**Table of calculated density and volume per atom for elemental crystals**

This section reports calculated density and volume per atom for 14 elemental crystals. All values were obtained with PET-OMat-S as implemented in UPET.

\begin{tabular}{lrrr}
\hline
crystal & structure & density (g/cm³) & volume per atom (Å³) \\
\hline
C & R-3 & 3.516 & 5.673 \\
Co & I-43m & 8.884 & 11.016 \\
Sr & hcp & 2.653 & 54.845 \\
Sn & I4\_1/amd & 6.925 & 28.466 \\
Ga & I4/mmm & 6.140 & 18.855 \\
Ta & I4/mmm & 16.100 & 18.663 \\
Sb & Pm-3m & 6.823 & 29.634 \\
In & I4/mmm & 6.931 & 27.510 \\
Bi & P4/nmm & 9.871 & 35.154 \\
Te & Pm-3m & 6.449 & 32.856 \\
Ag & I4/mmm & 9.998 & 17.916 \\
Al & I4\_1/amd & 2.320 & 19.310 \\
La & P6\_3/mmc & 6.225 & 37.055 \\
In & fcc & 6.928 & 27.522 \\
\hline
\end{tabular}

Sorting the crystals by volume per atom does not bring out any consistent trend in the density. The density of a crystal is its mean atomic mass divided by its volume per atom. If the mass is expressed in u and the volume in Å³, the conversion to g/cm³ requires a factor of 1.6605.